The table below lists the Young's modulus and density of 13 crystals of space group P6_3/mmc, all calculated with PBEsol in VASP 6.6.1.

| crystal | Young's modulus (GPa) | density (g/cm³) |
|---|---|---|
| Zr2RuC | 215.39 | 8.07 |
| HfC | 200.14 | 10.93 |
| Zr2RuB | 123.93 | 7.65 |
| CaAuSb | 73.86 | 8.01 |
| LaCuO2 | 73.69 | 5.50 |
| GaCuS2 | 54.79 | 4.32 |
| KLiS | 50.93 | 1.95 |
| Li2MgPb | 50.73 | 4.62 |
| KZnSb | 47.85 | 4.10 |
| NaHgSb | 33.82 | 6.69 |
| RbCl | 9.35 | 2.32 |
| KNa2 | 7.86 | 1.01 |
| CsBr | 6.47 | 3.06 |

The Young's modulus and the density tend to rise together: where the Young's modulus is higher, the density is mostly higher too. The tendency does not hold for every pair. GaCuS2 has the higher Young's modulus (54.79 GPa against 33.82 GPa for NaHgSb), yet its density of 4.32 g/cm³ is lower than that of NaHgSb, at 6.69 g/cm³. Among the entries, Zr2RuC has the highest Young's modulus at 215.39 GPa, while CsBr has the lowest, at 6.47 GPa.